For 19 crystals of two elements, the formation energy, maximum zone-centre phonon frequency without LO shift and minimum optical phonon frequency were calculated with PET-OMat-S using UPET 0.3.1 and are given below.

```
crystal   structure  formation energy (eV/atom)  max. phonon at Γ, no LO shift (cm⁻¹)  min. optical phonon at Γ (cm⁻¹)
SrBi2          Cmcm                     -0.5682                                123.89                           -40.89
IrRu3    Cu3Au type                      0.0255                                158.20                           118.98
TiTa6           R-3                      0.0193                                167.22                            60.74
PtRu7        P4/mmm                      0.4740                                191.96                          -206.41
FePd3        P4/mmm                     -0.0980                                245.05                            96.68
Mg3Zr    Cu3Au type                      0.0505                                254.61                           178.28
Ni2Cu3         Immm                      0.0131                                257.21                           107.78
FeCo9          Amm2                      0.0104                                270.59                            85.08
VFe2      CdI2 type                      0.1117                                272.28                            69.81
Ni3Cu4         C2/m                      0.0211                                275.64                           119.86
Cu7Rh         P-6m2                      0.2271                                293.80                           -72.76
Al6In          C2/m                      0.0810                                305.62                            43.26
TiSi2      fluorite                      0.1278                                308.01                           235.95
Al7Pt         Fm-3m                     -0.2318                                361.73                            44.07
MnSi2        P4/mmm                     -0.1071                                454.13                           165.03
Ta2N      CdI2 type                     -0.8401                                547.15                            60.67
Mo3N2           R3m                     -0.2177                                563.23                            67.24
W4N3         I4/mmm                     -0.0046                                599.82                          -231.19
GeC            P3m1                      0.7885                                750.88                            99.78
```

Among these crystals, the formation energy of GeC is highest, at 0.7885 eV/atom. That of Ta2N is lowest, at -0.8401 eV/atom. Knowing the formation energy of a crystal in this table says little about its minimum optical phonon frequency. The mean formation energy is -0.3541 eV/atom among the 3 crystals that contain nitrogen and 0.0591 eV/atom among the others. In the table of phonon frequencies, a negative value represents an imaginary frequency. Such a mode shows that the structure is unstable in the given form.